The minimum direct gap, effective electron mass and effective hole mass shown below were computed for 14 crystals of three elements using mBJ in VASP. Structural relaxation had been carried out beforehand with PBE, and these structures were used without change. The mean atomic mass listed in the table follows from the formula alone and was not computed.

| crystal | minimum direct gap (eV) | electron mass (mₑ) | mean atomic mass (u) | hole mass (mₑ) |
|---|---|---|---|---|
| ScInSe3 (P6_3/mmc) | 0.848 | 0.15 | 79.3 | 0.2 |
| HfSn3S8 (R-3m) | 1.623 | 0.51 | 65.9 | 1.3 |
| Al5AgSe8 (F-43m) | 1.005 | 0.16 | 62.5 | 1.0 |
| ZrHfO4 (P-4m2) | 5.367 | 1.26 | 55.6 | 1.6 |
| GaInN2 (R3m) | 1.044 | 0.14 | 53.1 | 0.4 |
| Mg2HgO3 (Immm) | 2.431 | 0.33 | 49.5 | 1.4 |
| SrSnF4 (P2_1) | 4.775 | 1.09 | 47.1 | 2.1 |
| ScInN2 (R-3m) | 3.356 | 0.86 | 46.9 | 0.5 |
| Na3IO (Pm-3m) | 3.793 | 0.40 | 42.4 | 2.6 |
| HfSi3C4 (P3m1) | 1.578 | 0.54 | 38.8 | 0.5 |
| Sc3InN4 (Pm-3m) | 1.706 | 0.46 | 38.2 | 0.6 |
| Y3Si6N11 (P4bm) | 4.192 | 2.15 | 29.5 | 1.7 |
| SnC2O6 (C222) | 3.792 | 0.70 | 26.5 | 3.1 |
| MgSiO3 (Ibam) | 7.502 | 0.56 | 20.1 | 2.9 |

The effective hole mass ranges from 0.2 mₑ for ScInSe3 to 3.1 mₑ for SnC2O6. Crystals with a larger minimum direct gap tend to have a larger effective hole mass as well. Among the departures from this tendency is ZrHfO4. Its minimum direct gap of 5.367 eV exceeds the 3.792 eV of SnC2O6, whereas its effective hole mass (1.6 mₑ) is smaller than the 3.1 mₑ found for SnC2O6.